## In-plane Young's modulus, mean nearest-neighbour distance and band gap of single layers

Given below are in-plane Young's modulus, mean nearest-neighbour distance and band gap of 16 single layers, as calculated with r2SCAN using the unnamed code.

| crystal | in-plane Young's modulus (N/m) | mean nearest-neighbour distance (Å) | band gap (eV) |
|---|---|---|---|
| Cd2PbBr6 | 22 | 2.832 | 3.8 |
| Al4Ga2Se3S3 | 81 | 2.371 | 2.4 |
| Al6TeSe3S2 | 77 | 2.417 | 2.3 |
| Al2TeSe | 68 | 2.554 | 2.0 |
| NiBr2 | 50 | 2.547 | 1.9 |
| GaTe | 63 | 2.553 | 1.8 |
| WSe2 | 124 | 2.534 | 1.6 |
| W3TeSe5 | 117 | 2.555 | 1.6 |
| BP | 144 | 1.850 | 1.1 |
| ZrTiS6 | 91 | 2.293 | 0.9 |
| Ga3In3Te3Se2S | 54 | 2.592 | 0.7 |
| SiSnSe2S2 | 83 | 2.439 | 0.6 |
| SnTeS | 34 | 2.732 | 0.0 |
| Nb3SnS8 | 74 | 2.491 | 0.0 |
| VWTe4 | 67 | 2.715 | 0.0 |
| NbSn3S8 | 66 | 2.529 | 0.0 |

No clear relation between the band gap and the mean nearest-neighbour distance is seen in this table.